**Table of formation energy and density of states near the Fermi level for crystals that contain palladium**

This table covers formation energy and density of states near the Fermi level for 9 crystals that contain palladium. The numbers come from calculations. They were run in Quantum ESPRESSO with PBE. The mean atomic mass comes straight from the chemical formula. It is not part of the calculations.

| crystal | structure | formation energy (eV/atom) | mean atomic mass (u) | DOS within 0.2 eV of the Fermi level (states/eV per atom) |
|---|---|---|---|---|
| Au3Pd | C2/m | -0.067 | 174 | 0.4 |
| PdSiGe | P31m | -0.094 | 69 | 0.4 |
| PdMoGe | P4/nmm | -0.100 | 92 | 0.7 |
| Pd2Si3 | P-3m1 | -0.143 | 59 | 0.5 |
| PdBiSb | P-1 | -0.236 | 146 | 0.4 |
| TaPdGe | P-62m | -0.323 | 120 | 0.8 |
| TiPd | CsCl type | -0.469 | 77 | 1.6 |
| Ti4PdSi | P-6m2 | -0.477 | 54 | 0.9 |
| La2Pd3IrSn4 | P4mm | -0.758 | 126 | 0.6 |

The density of states near the Fermi level and the formation energy tend to move in opposite directions. A higher density of states near the Fermi level usually comes with a lower formation energy. PdMoGe and PdBiSb break this trend. PdMoGe has the higher density of states near the Fermi level of the two, 0.7 states/eV per atom against 0.4 states/eV per atom. Yet its formation energy is higher: -0.100 eV/atom against -0.236 eV/atom. TaPdGe and La2Pd3IrSn4 likewise go against the tendency. The density of states near the Fermi level of TaPdGe is 0.8 states/eV per atom, and that of La2Pd3IrSn4 is 0.6 states/eV per atom. The higher density of states near the Fermi level belongs to TaPdGe. Even so, TaPdGe has the higher formation energy. Its value is -0.323 eV/atom, compared with -0.758 eV/atom for La2Pd3IrSn4.